### Volume per atom and minimum direct gap for a set of crystals of space group Immm

The volume per atom and minimum direct gap in this table were calculated for 8 crystals of space group Immm with r2SCAN. The calculations were run in VASP.

| crystal | volume per atom (Å³) | minimum direct gap (eV) |
|---|---|---|
| Ba2PdO3 | 17.5 | 0.778 |
| GaSnCl5 | 28.0 | 2.543 |
| SrS2 | 26.8 | 1.898 |
| Mg3Cd2O5 | 10.9 | 2.444 |
| CaS2 | 23.5 | 1.977 |
| BaS2 | 30.6 | 1.700 |
| Y2Sc3N5 | 12.8 | 0.864 |
| Sc2InN3 | 11.9 | 2.083 |

Of all entries, Mg3Cd2O5 has the smallest volume per atom at 10.9 Å³, and BaS2 the largest at 30.6 Å³. For the crystals listed, the volume per atom and the minimum direct gap appear to be unrelated in any clear way.

The 3 crystals that contain sulfur have a mean volume per atom of 27.0 Å³, and the others one of 16.2 Å³. For CaS2 23.5 Å³, SrS2 26.8 Å³, BaS2 30.6 Å³, where a single element moves down its group, the volume per atom rises from each crystal to the next.